**Calculated electron affinity, ionisation energy and minimum direct gap of films that contain zinc**

We report the electron affinity, ionisation energy and minimum direct gap of 7 films that contain zinc, calculated at the PBE+U level with VASP. Before the present calculations, each structure was relaxed with PBEsol.

```
crystal,crystal structure,film,electron affinity (eV),ionisation energy (eV),minimum direct gap (eV)
Mg2Zn3Te5(010),R3m,4.4 Å,2.95,5.708,2.8
Zn2SeS(100),Pmn2_1,5.8 Å,3.39,6.152,2.8
ZnSe(10-10),wurtzite,3.4 Å,3.31,5.895,2.6
ZnCdO2(100),Pmn2_1,10.2 Å,4.98,5.984,1.0
ZnSnO3(001),C2/m,17.6 Å,6.23,7.796,1.6
ZnO(10-10),wurtzite,8.4 Å,4.63,6.188,1.6
Mg2ZnO3(11-20),P-3m1,9.0 Å,3.21,4.861,1.7
```

- Crystals that contain oxygen (4 in total) have a mean minimum direct gap of 1.5 eV, against 2.7 eV for the others.
- The data show a tendency for minimum direct gap to be smaller where electron affinity is larger.
- This does not hold for Zn2SeS(100) and Mg2ZnO3(11-20): Zn2SeS(100) has the larger electron affinity (3.39 eV against 3.21 eV), but its minimum direct gap is larger (2.8 eV against 1.7 eV).